Calculated values: Young's modulus, elastic constant C44 and mean nearest-neighbour distance of crystals of space group P-3m1

The following 11 crystals of space group P-3m1 are shown with Young's modulus, elastic constant C44 and mean nearest-neighbour distance. The calculations used PET-OMat-S+D3(BJ) and were run in UPET 0.3.1.

| crystal | Young's modulus (GPa) | C44 (GPa) | mean nearest-neighbour distance (Å) |
|---|---|---|---|
| In2S3 | 55 | 13 | 2.5812 |
| Sc2Zn2S5 | 78 | 20 | 2.4969 |
| Mg3Sb2 | 51 | 21 | 2.8618 |
| Cd2Sb2Te5 | 52 | 25 | 3.0048 |
| Pt3SnS8 | 97 | 31 | 2.4104 |
| CaMg2Se3 | 105 | 48 | 2.7571 |
| GaInS2 | 47 | 9 | 2.4455 |
| PtSn2S6 | 66 | 14 | 2.5178 |
| Mg3P2 | 86 | 38 | 2.5596 |
| ZrHfS4 | 69 | 14 | 2.5473 |
| Ga2S3 | 81 | 20 | 2.4055 |

Crystals with a higher Young's modulus mostly have a higher elastic constant C44 too. One exception is ZrHfS4 against Mg3Sb2. ZrHfS4 has the higher Young's modulus (69 GPa against 51 GPa), but its elastic constant C44 is lower: 14 GPa against 21 GPa. CaMg2Se3 has the highest elastic constant C44 in the table, 48 GPa. GaInS2 has the lowest elastic constant C44, 9 GPa. The mean elastic constant C44 is 36 GPa for the 3 crystals that contain magnesium and 18 GPa for the rest.